# Calculated elastic constant C12 and minimum optical phonon frequency for crystals of four elements

For 8 crystals of four elements I computed the elastic constant C12 and minimum optical phonon frequency with MACE-MPA-0 in MACE, and the results are collected in the table below.

```
crystal      structure  C12 (GPa)  min. optical phonon at Γ (cm⁻¹)
HfAl2SnO6           R3      144.0                              103
Hf2Ta3V2C7         R3m      171.2                               67
LuTiTeO6          P312      119.7                               89
Ni4CuPdSn2        R-3m      126.9                               72
Ta3Ir3SiGe2        P-6      218.1                               47
Na2CdSnO4        P-6m2       89.3                               58
CaCu3Os4O12       Im-3      151.2                               93
AlGaBiSb           R3m       34.1                               47
```

Taking only the 4 crystals that contain oxygen, the average minimum optical phonon frequency is 86 cm⁻¹, compared with 58 cm⁻¹ for those that do not. There is no obvious connection between the elastic constant C12 and the minimum optical phonon frequency across these crystals.